With Quantum ESPRESSO 7.5, the maximum atomic spin moment and surface energy were computed at the PBEsol level for 12 films with (11-20) faces, which are collected in the following table.

| crystal | crystal structure | film | max. spin moment of an atom (μB) | surface energy (J/m²) |
|---|---|---|---|---|
| KTiSe2(11-20) | R3m | 7.5 Å | 0.9 | 0.3 |
| MnAsO3(11-20) | R3m | 10.9 Å | 3.2 | 0.7 |
| CrAgS2(11-20) | R3m | 6.9 Å | 2.6 | 0.7 |
| FeSe(11-20) | NiAs type | 5.6 Å | 1.8 | 0.8 |
| NiPd(11-20) | WC type | 6.6 Å | 0.9 | 2.0 |
| AlCo(11-20) | R-3m | 8.0 Å | 1.2 | 2.1 |
| CoCu(11-20) | R-3m | 8.6 Å | 1.9 | 2.4 |
| NiCu(11-20) | R-3m | 7.4 Å | 0.6 | 2.4 |
| NiPt(11-20) | R-3m | 4.0 Å | 0.9 | 2.5 |
| FeNi(11-20) | R-3m | 7.4 Å | 2.9 | 2.6 |
| FeCo(11-20) | R-3m | 5.0 Å | 2.9 | 2.7 |
| VC(11-20) | WC type | 9.8 Å | 0.3 | 2.8 |

The largest maximum atomic spin moment in the table is found for MnAsO3(11-20) (3.2 μB), the smallest for VC(11-20) (0.3 μB). No clear relation between the surface energy and the maximum atomic spin moment is seen in this table. When the table is divided into the 3 crystals that contain iron and the rest, mean values of the maximum atomic spin moment of 2.5 μB and 1.4 μB are found.